**Crystals that contain cobalt and their calculated formation energy, mean nearest-neighbour distance and density**

The table below lists the formation energy, mean nearest-neighbour distance and density of 16 crystals that contain cobalt, as calculated with r2SCAN in VASP 6.6.1. Unlike the other columns, the mean atomic mass comes from the formula of each crystal rather than from the calculations.

| crystal | formation energy (eV/atom) | mean atomic mass (u) | mean nearest-neighbour distance (Å) | density (g/cm³) |
|---|---|---|---|---|
| FeCoNi2B4 (Pm) | -0.251 | 34.4 | 1.9429 | 7.384 |
| Nb2CrCo3 (P6_3/mmc) | -0.006 | 69.1 | 2.4856 | 9.061 |
| Al3Co (P6_3/mmc) | -0.389 | 35.0 | 2.4129 | 4.235 |
| Li7Mn4CoO12 (C2) | -2.175 | 21.6 | 1.9495 | 4.259 |
| MnAlCo2 (P4/mmm) | -0.363 | 49.9 | 2.4426 | 7.290 |
| CoO (rock salt) | -0.964 | 37.5 | 2.1047 | 6.673 |
| Co3Ir5Mo8 (Fmm2) | -0.141 | 119.1 | 2.6570 | 14.049 |
| Al8CoCu3 (C222) | -0.213 | 38.8 | 2.4542 | 4.575 |
| Al4CoCu (P4/mmm) | -0.204 | 38.4 | 2.4455 | 4.181 |
| CoNi3Si8 (Pm-3m) | -0.404 | 38.3 | 2.3049 | 4.986 |
| CoNi3Si8 (P4/mmm) | -0.396 | 38.3 | 2.3014 | 4.990 |
| CoPt3Si3Ge (Pm) | -0.583 | 100.1 | 2.3629 | 11.487 |
| Al3CoNiPt (Amm2) | -0.764 | 65.6 | 2.5018 | 8.594 |
| CoNi5Ir2Si8 (Pm) | -0.540 | 60.1 | 2.2879 | 7.971 |
| TiCo3Ru3Mo (P4mm) | -0.027 | 78.0 | 2.5550 | 10.208 |
| CoNi2PtGe4 (Pm) | -0.303 | 82.7 | 2.3508 | 9.855 |

Across the table, crystals with a higher density mostly have a higher mean atomic mass as well, although the link is not strict. The tendency does not hold for FeCoNi2B4 and Al8CoCu3. Here the crystal with the higher density is FeCoNi2B4 (7.384 g/cm³ against 4.575 g/cm³), but the mean atomic mass of FeCoNi2B4 (34.4 u) is lower than that of Al8CoCu3 (38.8 u). The lower density of Al8CoCu3 compared with FeCoNi2B4 comes from the space its atoms occupy rather than from their mass. Its volume per atom is 14.078 Å³, compared with 7.742 Å³ for FeCoNi2B4, and this outweighs the heavier atoms. Another case that does not follow the tendency involves CoO and Al4CoCu. The density of CoO is higher (6.673 g/cm³ against 4.181 g/cm³), but its mean atomic mass of 37.5 u is lower than that of Al4CoCu, which is 38.4 u. With a volume per atom of 15.250 Å³ against 9.323 Å³, the atoms of Al4CoCu take up more room than those of CoO. As density is the mean atomic mass divided by this volume, it is this difference that makes Al4CoCu the less dense crystal despite its heavier atoms.